Below are the maximum atomic spin moment and surface energy of 17 films that contain arsenic. None of these values is measured: each was calculated with PBEsol, using VASP.

```
crystal         crystal structure    film  max. spin moment of an atom (μB)  surface energy (J/m²)
LaCo2As2(101)              I4/mmm   7.5 Å                              0.00                    1.2
SrCo2As2(101)              I4/mmm   7.4 Å                              0.00                    1.0
CaCo2As2(101)              I4/mmm   3.7 Å                              0.00                    1.2
CdCoAs(100)                P4/nmm   4.0 Å                              0.71                    0.9
LiFeAs(100)                P4/nmm   5.6 Å                              1.73                    1.4
CsFe2As2(101)              I4/mmm  10.8 Å                              2.21                    0.9
CsFe2SiAs(100)               I4mm   5.5 Å                              2.24                    0.9
RbZrFeAs2(100)              I-4m2   8.4 Å                              2.41                    0.9
Fe2AsI(11-20)               P-6m2   7.5 Å                              2.47                    0.6
CoAs2O6(11-20)              P-31m   4.8 Å                              2.51                    1.1
ErAs(110)               rock salt   4.0 Å                              2.63                    1.1
Cr2SbAs(100)               Pmn2_1   3.6 Å                              2.74                    0.9
BaNbMnAs2(100)              I-4m2   4.0 Å                              3.11                    1.2
MnCuAs(100)                P4/nmm   7.1 Å                              3.20                    1.1
Mn2As(100)                 P4/nmm   5.3 Å                              3.25                    1.7
VMnAs(100)                 P4/nmm   7.1 Å                              3.26                    1.7
EuCd2As2(0001)              P-3m1   7.1 Å                              6.60                    0.5
```

Of the crystals in the table, 5 contain cobalt. Their mean maximum atomic spin moment is 0.64 μB, whereas that of the rest is 2.99 μB. No clear trend links the surface energy to the maximum atomic spin moment in these results.